### Calculated lattice parameter a and density of crystals of space group P6_3/mcm that contain silicon

For 8 crystals of space group P6_3/mcm that contain silicon, lattice parameter a and density were calculated with UPET at the PET-OMAD-S level, and the results are collected below. The column of mean atomic masses follows from each formula and needs no calculation.

```json
[
  {"crystal": "Ti3V2Si3", "mean atomic mass (u)": 41.22, "a (Å)": 7.2672, "density (g/cm³)": 4.88},
  {"crystal": "Ta5Si3", "mean atomic mass (u)": 123.63, "a (Å)": 7.4653, "density (g/cm³)": 13.04},
  {"crystal": "Ti2Nb3Si3", "mean atomic mass (u)": 57.34, "a (Å)": 7.4753, "density (g/cm³)": 6.20},
  {"crystal": "Nb5Si3", "mean atomic mass (u)": 68.60, "a (Å)": 7.5281, "density (g/cm³)": 7.12},
  {"crystal": "Hf3Ti2Si3", "mean atomic mass (u)": 89.43, "a (Å)": 7.6737, "density (g/cm³)": 8.91},
  {"crystal": "Zr3Ti2Si3", "mean atomic mass (u)": 56.71, "a (Å)": 7.7418, "density (g/cm³)": 5.51},
  {"crystal": "Hf5Si3", "mean atomic mass (u)": 122.09, "a (Å)": 7.8248, "density (g/cm³)": 11.23},
  {"crystal": "Y5Si3", "mean atomic mass (u)": 66.10, "a (Å)": 8.3737, "density (g/cm³)": 4.60}
]
```

As far as this table goes, knowing the lattice parameter a says little about the density. Ranked by lattice parameter a, Y5Si3 stands at the top with 8.3737 Å and Ti3V2Si3 at the bottom with 7.2672 Å. The lattice parameter a of Ta5Si3 (7.4653 Å) is close to that of Ti2Nb3Si3 (7.4753 Å), but the density is not: 13.04 g/cm³ compared with 6.20 g/cm³.